The following table gives maximum zone-centre phonon frequency without LO shift, basal-plane lattice thermal conductivity at 300 K and lattice parameter c for 10 crystals of space group I-42m. These are calculated values, obtained with the unnamed code at the r2SCAN level.

| crystal | max. phonon at Γ, no LO shift (cm⁻¹) | basal-plane lattice thermal conductivity at 300 K (W/(m K)) | c (Å) |
|---|---|---|---|
| Al4SbAsP2 | 400.0 | 42.71 | 11.39 |
| Mg2AlAgSe4 | 356.6 | 2.65 | 11.34 |
| TlAgHg2Te4 | 139.4 | 1.04 | 13.14 |
| Cu2HgGeTe4 | 221.3 | 2.92 | 11.99 |
| AlAgHg2Te4 | 294.6 | 0.93 | 12.62 |
| Cu2HgSnS4 | 343.4 | 2.27 | 10.93 |
| MgAg2SnSe4 | 280.0 | 0.89 | 12.43 |
| Zn2AlCuS4 | 435.3 | 11.99 | 10.63 |
| InAgHg2Te4 | 160.8 | 1.04 | 12.99 |
| Cu3SbS4 | 316.9 | 6.54 | 10.74 |

The highest basal-plane lattice thermal conductivity at 300 K belongs to Al4SbAsP2 (42.71 W/(m K)) and the lowest to MgAg2SnSe4 (0.89 W/(m K)). Broadly, basal-plane lattice thermal conductivity at 300 K and lattice parameter c move in opposite directions: where the basal-plane lattice thermal conductivity at 300 K is higher, the lattice parameter c is usually smaller. Compare TlAgHg2Te4 with MgAg2SnSe4: basal-plane lattice thermal conductivity at 300 K 1.04 W/(m K) against 0.89 W/(m K), lattice parameter c 13.14 Å against 12.43 Å. Here the higher basal-plane lattice thermal conductivity at 300 K comes with a larger lattice parameter c, contrary to the tendency. Averaged over the 4 crystals that contain aluminium, the basal-plane lattice thermal conductivity at 300 K is 14.57 W/(m K). For the others the mean is 2.45 W/(m K). The calculations do not indicate which of these crystals can be made. Some have so far been described only on paper.